### Calculated volumes per atom for crystals that contain chromium

The table lists volumes per atom for 20 crystals that contain chromium, calculated at the PBE level with VASP 6.6.1. Values of mean atomic mass come from the chemical formula rather than from the calculations.

```
crystal     structure  mean atomic mass (u)  volume per atom (Å³)
CrF3             R-3c                 27.25                  12.3
Cr2FeO4        spinel                 31.98                  10.6
ZrCr3N4          R-3m                 37.91                   9.8
PrCrB4           Pbam                 39.36                  10.6
Cr2Al          I4/mmm                 43.66                  12.6
CrFeP            Pnma                 46.27                  11.3
ScCr8CoSi2   I4_1/amd                 48.00                  12.9
Y3Cr7B2      P6_3/mmc                 54.36                  14.5
TbCrB2           Imma                 58.14                  13.4
Cr6Ga16Co7      Fm-3m                 63.45                  13.8
TiTa3Cr2C6         P3                 63.90                  11.1
NdYCr6            R3m                 68.14                  16.2
CrPtO2           R-3m                 69.77                  11.5
PrCrGe3      P6_3/mmc                 82.16                  19.0
NdCrGe3      P6_3/mmc                 82.83                  18.8
Hf3Cr2Ga6        Pmmn                 96.16                  16.3
Hf2Cr3Ir     P6_3/mmc                117.53                  15.2
Ta4Cr2B         Fd-3m                119.80                  15.0
Hf9Cr3WP     P6_3/mmc                141.23                  18.9
Ta4Cr3Pt5        Amm2                154.60                  15.7
```

The volume per atom of PrCrGe3, 19.0 Å³, is the largest volume per atom listed, while that of ZrCr3N4, 9.8 Å³, is the smallest volume per atom. In general, the mean atomic mass is higher where the volume per atom is larger. Y3Cr7B2 and CrPtO2 go against this tendency: Y3Cr7B2 has the larger volume per atom (14.5 Å³ against 11.5 Å³), yet its mean atomic mass is lower (54.36 u against 69.77 u).

Densities here are likely slightly too low, because PBE usually gives volumes slightly larger than measured.